### Crystals that contain titanium: shear modulus, transverse speed of sound and volume per atom

Calculated shear modulus, transverse speed of sound and volume per atom for 11 crystals that contain titanium. Method: PBE. Code: unnamed code.

| crystal | structure | shear modulus (GPa) | transverse speed of sound (km/s) | volume per atom (Å³) |
|---|---|---|---|---|
| TiSi3O8 | P2/m | 169 | 6.385 | 8.7 |
| Ba2SrTi3O9 | P-3m1 | 106 | 4.336 | 12.7 |
| KLaTi2O6 | Fm-3m | 105 | 4.547 | 12.1 |
| Mg2TiSiO6 | R3 | 95 | 5.032 | 9.8 |
| BaSrHfTiO6 | Pmm2 | 82 | 3.526 | 13.8 |
| TiMnCo2 | Heusler | 80 | 3.303 | 12.5 |
| TiNiO3 | R-3 | 79 | 3.969 | 10.2 |
| Ti3Ta3Cu2Ru4 | P-3m1 | 67 | 2.464 | 15.2 |
| BaNaTiBiO6 | F-43m | 66 | 3.253 | 13.7 |
| HfTiAlCuO6 | R3 | 63 | 3.117 | 10.6 |
| TiO2 | Fd-3m | 18 | 3.125 | 24.6 |

As transverse speed of sound goes up, volume per atom mostly goes down. A few rows do not fit. BaSrHfTiO6 is an exception with respect to HfTiAlCuO6. Its transverse speed of sound is higher (3.526 km/s against 3.117 km/s), but its volume per atom is larger (13.8 Å³ against 10.6 Å³).